**Computed band gap, electron affinity and ionisation energy for a set of films that contain oxygen**

The 11 films that contain oxygen below are listed with their band gap, electron affinity and ionisation energy, computed by PBE in GPAW 26.7.0. The atomic positions and cell shapes come from an earlier relaxation with PBEsol.

| crystal | crystal structure | film | band gap (eV) | electron affinity (eV) | ionisation energy (eV) |
|---|---|---|---|---|---|
| ZnWO4(001) | – | 7 Å, O at the surface | 2.204 | 5.38 | 7.6 |
| TiSiO4(100) | Cmmm | 12.5 Å | 1.302 | 6.26 | 7.6 |
| TaAlO4(010) | Pbcn | 16.9 Å | 3.118 | 3.92 | 7.0 |
| ZrSi3O8(100) | Cmmm | 9.1 Å | 1.888 | 5.00 | 6.9 |
| SiGeN2O(010) | Cc | 11.3 Å | 2.511 | 4.08 | 6.6 |
| Zr4HfO10(101) | I4/m | 8.5 Å | 3.795 | 2.65 | 6.4 |
| Nb2O5(100) | Pmmn | 9.5 Å | 1.763 | 4.52 | 6.3 |
| SnSiO4(100) | Pmn2_1 | 7.4 Å | 0.407 | 5.79 | 6.2 |
| CaHfO2F2(11-20) | R3m | 7.4 Å | 4.161 | 1.46 | 5.6 |
| LiInO2(001) | I4_1/amd | 9.3 Å | 1.149 | 4.06 | 5.2 |
| TeO2(001) | P4_12_12 | 9.3 Å | 2.341 | 2.42 | 4.8 |

Crystals with a larger electron affinity tend to have a smaller band gap. Counter to this, ZnWO4(001) combines a larger electron affinity than LiInO2(001) (5.38 eV against 4.06 eV) with a larger band gap (2.204 eV against 1.149 eV). No crystal in the table exceeds CaHfO2F2(11-20) in band gap (4.161 eV), and none falls below SnSiO4(100) (0.407 eV).